## Crystals that contain iron: net spin moment per atom and formation energy

For 13 crystals that contain iron we calculated the net spin moment per atom and formation energy with PBEsol, using VASP, and collected the results in the table below.

```
crystal              net moment per atom (μB)  formation energy (eV/atom)
AlFe3Ge (Pm-3m)                           1.1                        0.80
FeNi (Fd-3m)                              1.6                        0.03
CrFeIr4Ge2 (R-3m)                         0.9                        0.00
Fe7Pd6Pt (P4/mmm)                         1.6                       −0.06
MnFe3Pd2Pt2 (Pmmm)                        1.7                       −0.06
Al2Fe3Mo3 (R-3m)                          0.2                       −0.08
LuFe2 (cubic Laves)                       0.9                       −0.18
TaFeGe (P-62m)                            0.0                       −0.37
FeNi3Ag2O8 (R-3m)                         0.0                       −0.78
FeSbO3 (R3m)                              0.7                       −1.22
FeCoBi2O6 (R3)                            0.5                       −1.23
InFeH2O4 (Amm2)                           0.0                       −1.30
SrCaTaFeO6 (F-43m)                        0.4                       −2.63
```

Of the crystals listed, AlFe3Ge has the highest formation energy (0.80 eV/atom) and SrCaTaFeO6 the lowest (−2.63 eV/atom). As a rule, the formation energy is higher where the net spin moment per atom is larger. This is a tendency, not a strict law. MnFe3Pd2Pt2 and AlFe3Ge are an example where the tendency fails: the net spin moment per atom of MnFe3Pd2Pt2 is larger (1.7 μB against 1.1 μB), and still its formation energy, −0.06 eV/atom, is lower than the 0.80 eV/atom found for AlFe3Ge. The mean formation energy is −1.43 eV/atom among the 5 crystals that contain oxygen and 0.01 eV/atom among the others.